**Outward shift of the neighbours and maximum gap near the Fermi level for a set of point defects in crystals that contain selenium**

I run r2SCAN+D3(BJ) calculations in the unnamed plane-wave code for 10 point defects in crystals that contain selenium, and the table shows the resulting outward shift of the neighbours and maximum gap near the Fermi level.

```
crystal	crystal structure	defect	mean outward shift of neighbours (Å)	max. gap near the Fermi level (eV)
Se	P3_221	Se vacancy, cell of 26 atoms	-0.332	0.5
Al3Ga5Se4S4	P3m1	Ga-on-S antisite (site 2 of 4), cell of 48 atoms	0.211	0.2
Al4TeSeS2	P3m1	S vacancy (site 2 of 2), cell of 71 atoms	-0.163	0.5
Sb2Se3	Pnma	Sb vacancy (6-fold site), cell of 39 atoms	-0.057	0.9
Sb6Te4Se4S	Cm	Sb vacancy (site 1 of 4), cell of 29 atoms	0.154	0.3
Hf3Se5S	Cm	Hf vacancy (next to 1 S and 5 Se), cell of 26 atoms	-0.036	1.0
Ga3InTe2Se2	P3m1	Te vacancy (next to 3 Ga), cell of 31 atoms	-0.198	0.2
Ga8Se5S3	P3m1	Se-on-S antisite (site 1 of 3), cell of 48 atoms	0.059	1.6
WMoSe2S2	Cm	W vacancy, cell of 35 atoms	0.014	0.5
Bi3Sb3Te5Se4	Cm	Bi-on-Te antisite (next to 1 Bi and 2 Sb), cell of 30 atoms	-0.146	0.3
```

The mean maximum gap near the Fermi level is 0.3 eV among the crystals that contain tellurium (there are 4) and 0.8 eV among the others. The maximum gap near the Fermi level tells you little about the outward shift of the neighbours here. The two show no clear link in this table.